## Shear modulus and elastic constant C33 across crystals of four elements

Below you'll find 11 crystals of four elements with their shear modulus and elastic constant C33. These are calculated values. The method was MACE-MPA-0, run in MACE. The mean atomic mass is simply taken from the composition.

| crystal | structure | shear modulus (GPa) | mean atomic mass (u) | C33 (GPa) |
|---|---|---|---|---|
| Ti2NbSiC4 | P3m1 | 51.15 | 33 | 213 |
| Y2MnNiO6 | P-6m2 | 56.16 | 39 | 211 |
| LiAgSb2O6 | R32 | 42.78 | 45 | 225 |
| LaAl2BiO6 | P4/mmm | 113.74 | 50 | 316 |
| LaCd2SbO6 | R-3 | 56.21 | 58 | 166 |
| Zr2HfVN4 | P4mm | 116.57 | 58 | 419 |
| Al6GaBiAs6 | R3m | 29.47 | 64 | 125 |
| RhBiSO2 | P4mm | 20.97 | 75 | 117 |
| FeNi4Cu2Pt | P4mm | 76.04 | 77 | 256 |
| HfTaGaCo3 | P-6m2 | 55.42 | 101 | 250 |
| Y4AlPd4Bi | P4/m | 23.84 | 102 | 92 |

Crystals with a higher elastic constant C33 mostly have a higher shear modulus as well. It is a tendency, not a strict rule. Against this, LiAgSb2O6 has a higher elastic constant C33 than LaCd2SbO6 (225 GPa against 166 GPa). Its shear modulus, 42.78 GPa, is lower than that of LaCd2SbO6, 56.21 GPa. Split the table by whether the crystals contain bismuth. The 4 that do average 162 GPa in elastic constant C33, the others 249 GPa.

Calculations like these do not show whether all of these crystals can be made. Some of them exist only on paper.